The band gaps of crystals of space group I-4 from calculation

This table holds calculated band gaps for 7 crystals of space group I-4. The calculations used PBEsol+SOC and were run in GPAW. The crystal structures used here had been relaxed beforehand with HSE06. Unlike the other columns, the mean atomic mass follows from the formula alone and needs no calculation.

| crystal | band gap (eV) | mean atomic mass (u) |
|---|---|---|
| AlGaAu2Se4 | 0.00 | 100.8 |
| Ga4InSb4P | 0.00 | 91.2 |
| AlGaCu2Se4 | 0.45 | 67.5 |
| InB4Sb4P | 0.57 | 67.6 |
| AlGaAg2Se4 | 0.64 | 78.5 |
| Al4InSb4P | 0.96 | 74.1 |
| Li2AlGaSe4 | 2.40 | 53.3 |

Along AlGaCu2Se4 0.45 eV, AlGaAg2Se4 0.64 eV, AlGaAu2Se4 0.00 eV, where one element moves down its group, the band gap follows no steady trend. Where the mean atomic mass is higher, the band gap is mostly smaller. Against this trend, AlGaAg2Se4 has a band gap of 0.64 eV, which is larger than the 0.45 eV of AlGaCu2Se4, although its mean atomic mass of 78.5 u is higher than the 67.5 u of AlGaCu2Se4.